Computed density, effective hole mass, mean nearest-neighbour distance and minimum direct gap for crystals of three elements

This table covers 10 crystals of three elements. For each it gives density, effective hole mass, mean nearest-neighbour distance and minimum direct gap, as calculated with WC using GPAW.

```
crystal,structure,density (g/cm³),hole mass (mₑ),mean nearest-neighbour distance (Å),minimum direct gap (eV)
CaCo2Se4,spinel,5.4,1.8,2.4573,0.618
AlGaO3,R3c,5.2,1.5,1.8939,3.773
Li3BrO,Pm-3m,3.1,1.1,2.1520,4.284
Mg4PI5,P-62m,3.7,0.9,2.6734,1.466
AlBN2,P3m1,3.3,0.8,1.6416,4.965
MgAl2S4,spinel,2.6,0.8,2.4146,2.460
YGaO3,cubic perovskite,6.1,0.8,2.0729,3.375
Zn3SeS2,I-4m2,4.7,0.3,2.3437,1.683
AlIn3P4,P-43m,4.3,0.2,2.4430,1.180
GaAlSb2,R3m,4.9,0.1,2.6517,0.315
```

- Where the minimum direct gap is larger, the mean nearest-neighbour distance is mostly smaller.
- This does not hold for Mg4PI5 and CaCo2Se4. Mg4PI5 has the larger minimum direct gap of the two, 1.466 eV against 0.618 eV. Its mean nearest-neighbour distance of 2.6734 Å is larger than the 2.4573 Å of CaCo2Se4.
- Crystals that contain oxygen, 3 of them, have a mean minimum direct gap of 3.811 eV. The remaining ones have a mean of 1.812 eV.